Here we look at 9 crystals of space group Cmc2_1. The table shows their density and mean nearest-neighbour distance. We calculated these values with GFN1-xTB, using tblite. The mean atomic mass was not computed by the program. It is simply worked out from the formula.

| crystal | density (g/cm³) | mean nearest-neighbour distance (Å) | mean atomic mass (u) |
|---|---|---|---|
| Al2GaP3 | 2.756 | 2.4030 | 36 |
| Al3AsP2 | 2.815 | 2.3879 | 36 |
| Al2InP3 | 3.156 | 2.4176 | 44 |
| AlGa2P3 | 3.247 | 2.4031 | 43 |
| B3AsP2 | 3.797 | 1.9871 | 28 |
| Ga2InP3 | 4.106 | 2.4402 | 58 |
| In3AsP2 | 4.927 | 2.5893 | 80 |
| Ga4SbAs3 | 5.141 | 2.5167 | 78 |
| B3As2N | 5.243 | 1.7469 | 33 |

The mean nearest-neighbour distance is largest for In3AsP2. Its value is 2.5893 Å. The mean nearest-neighbour distance is smallest for B3As2N. Its value is 1.7469 Å. A pattern appears when we sort by mean nearest-neighbour distance. As the mean nearest-neighbour distance becomes larger, the mean atomic mass mostly becomes higher. Some crystals may break the pattern. Here is one exception. The mean nearest-neighbour distance of B3AsP2 is 1.9871 Å, and that of B3As2N is 1.7469 Å. So B3AsP2 has the larger mean nearest-neighbour distance. But the mean atomic mass of B3AsP2 is lower: 28 u, compared with 33 u for B3As2N.